Using HSE12s+SOC in the unnamed plane-wave code, we computed the volume per atom, lattice parameter c and density of states near the Fermi level of 6 crystals of space group P4/mmm. The table summarizes what came out.

```
crystal,volume per atom (Å³),c (Å),DOS within 0.2 eV of the Fermi level (states/eV per atom)
In4AuPd,22.571,6.48,0.3
In4NiPd,20.565,6.34,0.3
Ti2AlRu3,13.782,9.02,0.4
Ta2AlRu3,14.683,9.20,0.4
AlRu3W2,13.979,9.99,0.7
AlRu3Mo2,13.819,9.96,0.7
```

Sorting by density of states near the Fermi level and by volume per atom gives broadly opposite orders, since crystals with a higher density of states near the Fermi level tend to have a smaller volume per atom. When AlRu3W2 and Ti2AlRu3 are compared, the tendency is reversed: AlRu3W2 has the higher density of states near the Fermi level, 0.7 states/eV per atom against 0.4 states/eV per atom, yet its volume per atom is larger, 13.979 Å³ against 13.782 Å³. The volume per atom spans a range from 13.782 Å³ for Ti2AlRu3 up to 22.571 Å³ for In4AuPd.